### Point defects in crystals that contain nitrogen: change in volume per atom and density of states near the Fermi level

The table lists the change in volume per atom and density of states near the Fermi level of 12 point defects in crystals that contain nitrogen, calculated with PBE in CP2K.

<table>
<tr><th>crystal</th><th>crystal structure</th><th>defect</th><th>change in volume (%)</th><th>DOS within 0.4 eV of the Fermi level (states/eV per atom)</th></tr>
<tr><td>TaWN2</td><td>Pmm2</td><td>16.7% C</td><td>0.3</td><td>0.312</td></tr>
<tr><td>WMoN2</td><td>P3m1</td><td>6.25% S, −1.6% biaxial strain in the (0001) plane</td><td>1.9</td><td>0.412</td></tr>
<tr><td>ZrHf2TiN4</td><td>P2/m</td><td>12.5% O</td><td>0.7</td><td>0.336</td></tr>
<tr><td>HfTi3N4</td><td>P4/mmm</td><td>25% C</td><td>1.5</td><td>0.331</td></tr>
<tr><td>ZrN</td><td>Immm</td><td>25% Hf, +3% biaxial strain in the (110) plane</td><td>-0.7</td><td>0.323</td></tr>
<tr><td>Zr2Hf2C3N</td><td>C2/m</td><td>25% Nb, +0.8% biaxial strain in the (10-10) plane</td><td>-0.9</td><td>0.247</td></tr>
<tr><td>AlTlNi6N2</td><td>P4/mmm</td><td>8.33% Zn</td><td>2.7</td><td>0.561</td></tr>
<tr><td>Zr3HfTi2N6</td><td>Amm2</td><td>8.33% O</td><td>0.2</td><td>0.378</td></tr>
<tr><td>Ga2AsN</td><td>R3m</td><td>25% Te</td><td>5.4</td><td>0.155</td></tr>
<tr><td>Ga4AsPN2</td><td>P3m1</td><td>25% Cd</td><td>6.9</td><td>0.245</td></tr>
<tr><td>WN</td><td>WC type</td><td>25% Mo</td><td>0.1</td><td>0.520</td></tr>
<tr><td>HfAlN</td><td>Pmn2_1</td><td>25% C</td><td>0.0</td><td>0.178</td></tr>
</table>

- AlTlNi6N2 with 8.33% Zn has the highest density of states near the Fermi level in the table (0.561 states/eV per atom), Ga2AsN with 25% Te the lowest density of states near the Fermi level (0.155 states/eV per atom).
- No clear link between change in volume per atom and density of states near the Fermi level appears here.
- The 3 crystals that contain tungsten have a mean density of states near the Fermi level of 0.415 states/eV per atom, the others one of 0.306 states/eV per atom.